We calculated the densities of states at the Fermi level for 9 crystals that contain niobium with LDA in FLEUR. The results are given in the table. All crystal structures had been relaxed beforehand with PBE. The mean atomic mass needed no calculation of the kind described above, since it followed from the formula alone.

| crystal | mean atomic mass (u) | DOS at the Fermi level (states/eV per atom) |
|---|---|---|
| NbSi2 (Fddd) | 49.7 | 0.33 |
| NbGe2 (Fddd) | 79.4 | 0.44 |
| NbAl2 (Fddd) | 49.0 | 1.11 |
| Hf3NbC4 (Pm-3m) | 84.6 | 0.22 |
| NbMn (Cmmm) | 73.9 | 1.22 |
| TiNbPb2O6 (P4/mmm) | 65.1 | 0.25 |
| Ta3NbC4 (Pm-3m) | 85.5 | 0.35 |
| Sr2TiNbO6 (P4/mmm) | 41.2 | 0.20 |
| TiNbAl6 (P4/mmm) | 37.8 | 0.28 |

At one end of the range stood NbMn, with a density of states at the Fermi level of 1.22 states/eV per atom, the highest density of states at the Fermi level in the table. At the other end stood Sr2TiNbO6, with 0.20 states/eV per atom. Knowing the mean atomic mass of a crystal in this set did not tell us much about its density of states at the Fermi level. Although their mean atomic masses were close (49.7 u for NbSi2, 49.0 u for NbAl2), the densities of states at the Fermi level differed clearly: 0.33 states/eV per atom against 1.11 states/eV per atom.